Results for crystals that contain platinum: Young's modulus, bulk modulus and elastic constant C33

This section turns to 13 crystals that contain platinum, whose Young's modulus, bulk modulus and elastic constant C33 were computed with SevenNet-0 as implemented in SevenNet 0.13.0 and are listed in the table that follows.

| crystal | Young's modulus (GPa) | bulk modulus (GPa) | C33 (GPa) |
|---|---|---|---|
| Fe2Co3Ni2Pt7 (P4mm) | 168.0 | 208.07 | 268 |
| Zr6Ga2Pt (P-62m) | 23.3 | 101.24 | 111 |
| CoNiPtSi6 (P3m1) | 50.3 | 162.57 | 202 |
| Co2Cu4PdPt (P4mm) | 123.6 | 151.03 | 171 |
| Cu3AgPt (R3m) | 107.7 | 142.05 | 193 |
| Al3CoNiPt (P4mm) | 76.3 | 169.17 | 204 |
| Ni2PdPt (I4/mmm) | 159.6 | 210.23 | 226 |
| MnCo9PtRu (P3m1) | 147.3 | 207.59 | 313 |
| Ba2AuPtAs2 (P-6m2) | 51.9 | 57.02 | 67 |
| Cu5Pt3 (P-6m2) | 79.1 | 164.98 | 279 |
| Ti3Pt3Si2Ge (P-6) | 87.0 | 170.64 | 187 |
| Mn2FePt9 (P4/mmm) | 128.7 | 225.49 | 278 |
| AlPtMo6 (P-4m2) | 214.8 | 251.12 | 436 |

The highest bulk modulus in the table is found for AlPtMo6, namely 251.12 GPa, and the lowest for Ba2AuPtAs2, namely 57.02 GPa. In most cases, a crystal whose elastic constant C33 is higher than that of another also has the higher bulk modulus of the two, though some pairs depart from this pattern. Cu5Pt3 runs against this tendency: its elastic constant C33 of 279 GPa is higher than that of Ni2PdPt (226 GPa), yet its bulk modulus, 164.98 GPa, is lower than the 210.23 GPa found for Ni2PdPt. A further exception is found for CoNiPtSi6 and Ti3Pt3Si2Ge. Of the two, CoNiPtSi6 has the higher elastic constant C33 (202 GPa against 187 GPa), yet its bulk modulus of 162.57 GPa is lower than the 170.64 GPa of Ti3Pt3Si2Ge.